The table below lists 9 films with (010) faces that contain selenium with their minimum direct gap and electron affinity, all calculated with PBEsol in GPAW.

| crystal | crystal structure | film | minimum direct gap (eV) | electron affinity (eV) |
|---|---|---|---|---|
| Ge3TeSeS(010) | Cm | 9.9 Å | 0.7 | 4.19 |
| Ga2HgSe2(010) | C2/m | 9.3 Å | 0.8 | 4.17 |
| GaCuSeS(010) | Cc | 7.7 Å | 1.2 | 4.05 |
| ZnCd3Se3S(010) | Cm | 6.2 Å | 1.9 | 3.99 |
| BeCd4Te3Se2(010) | Cm | 8.7 Å | 1.6 | 3.90 |
| Zn3SeS2(010) | Imm2 | 11.6 Å | 2.0 | 3.80 |
| Cd3TeSeS(010) | Cm | 4.3 Å | 2.0 | 3.68 |
| Bi2Sb2Te5Se(010) | Cm | 4.3 Å | 1.2 | 3.62 |
| Zn2BeSeS2(010) | Imm2 | 22.2 Å | 2.6 | 3.27 |

Of all entries, Ge3TeSeS(010) has the largest electron affinity (4.19 eV), while the electron affinity of Zn2BeSeS2(010) is smallest (3.27 eV). The minimum direct gap and the electron affinity tend to move in opposite directions in this table. The trend breaks for ZnCd3Se3S(010) and Bi2Sb2Te5Se(010). Although ZnCd3Se3S(010) has the larger minimum direct gap of the two (1.9 eV and 1.2 eV), its electron affinity is larger, at 3.99 eV against 3.62 eV.